Crystals of four elements: formation energy and Poisson's ratio

Here is a table of 6 crystals of four elements with their formation energy and Poisson's ratio, all calculated with SevenNet-0 in SevenNet 0.13.0.

| crystal | structure | formation energy (eV/atom) | Poisson's ratio |
|---|---|---|---|
| Ba2TaSnO6 | Fm-3m | -2.598 | 0.282 |
| CsLuC2O6 | C2/c | -2.224 | 0.340 |
| Hf2SiGeO8 | P-1 | -2.768 | 0.285 |
| TiSiP2O | Cc | -1.054 | 0.306 |
| HfSnCO | R3m | -1.159 | 0.320 |
| HfTiMo2N4 | Pmm2 | -0.957 | 0.357 |

Crystals with a higher Poisson's ratio tend to have a higher formation energy as well, though this is a tendency rather than a strict rule. The trend does not hold everywhere. CsLuC2O6 has a higher Poisson's ratio than TiSiP2O (0.340 vs. 0.306), and still its formation energy (-2.224 eV/atom) is lower than that of TiSiP2O (-1.054 eV/atom). At the top end of the formation energy column sits HfTiMo2N4 with -0.957 eV/atom. At the bottom end sits Hf2SiGeO8 with -2.768 eV/atom.